Maximum atomic spin moment, formation energy and lattice parameter a across crystals of space group Pbcn that contain fluorine

We calculated the maximum atomic spin moment, formation energy and lattice parameter a for 6 crystals of space group Pbcn that contain fluorine, using PBE+U in VASP, and collected the results in the table that follows. The mean atomic mass isn't a result of the calculations. It follows directly from the formula.

| crystal | mean atomic mass (u) | max. spin moment of an atom (μB) | formation energy (eV/atom) | a (Å) |
|---|---|---|---|---|
| FeCuF4 | 32.56 | 3.8 | −2.180 | 4.640 |
| LiMnF4 | 22.98 | 3.9 | −2.941 | 4.608 |
| NaCoF4 | 26.32 | 3.2 | −2.536 | 5.024 |
| InNiF4 | 41.58 | 1.8 | −2.348 | 5.130 |
| MnAgF4 | 39.80 | 3.9 | −2.290 | 5.058 |
| CoHgF4 | 55.92 | 2.8 | −1.963 | 4.719 |

- CoHgF4 comes out with the highest formation energy in the table, −1.963 eV/atom, while LiMnF4 has the lowest, −2.941 eV/atom.
- The mean atomic mass and the formation energy go the same way on the whole, in that the higher the one, the higher the other, as a rule rather than without fail.
- An exception is InNiF4: its mean atomic mass is higher than that of FeCuF4 (41.58 u against 32.56 u), yet its formation energy is lower (−2.348 eV/atom against −2.180 eV/atom).